Calculated band gaps for crystals that contain sulfur

For 11 crystals that contain sulfur, the table gives the band gaps as calculated with GLLB-SC using GPAW 26.7.0. Before these calculations, the structures had been relaxed with rVV10. The mean atomic mass is derived from the formula alone.

| crystal | band gap (eV) | mean atomic mass (u) |
|---|---|---|
| Ge2SeS (P2_1/m) | 2.0 | 64 |
| GeSnSeS (Pm) | 1.3 | 76 |
| WS2 (P6_3/mmc) | 1.5 | 83 |
| Ge2SnPbS4 (Pm) | 1.9 | 75 |
| Ge4Se3S (Pm) | 1.8 | 70 |
| GeSnS2 (Pmc2_1) | 1.7 | 64 |
| WMoS4 (P-6m2) | 1.2 | 68 |
| GeSnS3 (P2_1/c) | 2.0 | 58 |
| GeSnBi4S8 (C2/m) | 1.3 | 92 |
| GeS (Pnma) | 2.3 | 52 |
| Ge2SnPbSe2S2 (Pm) | 1.6 | 87 |

Of the crystals listed, GeS has the largest band gap, at 2.3 eV, and WMoS4 the smallest, at 1.2 eV. A larger band gap mostly goes with a lower mean atomic mass.

Ge2SnPbSe2S2 has a larger band gap than WMoS4 (1.6 eV against 1.2 eV). Its mean atomic mass, at 87 u, is nevertheless higher than the 68 u of WMoS4. Ge2SnPbS4 and GeSnS2 form a further exception: Ge2SnPbS4 has the larger band gap (1.9 eV against 1.7 eV), yet its mean atomic mass is higher than that of GeSnS2 (75 u against 64 u).

Some of these crystals exist only on paper, and calculations of this kind do not show which of them can be made.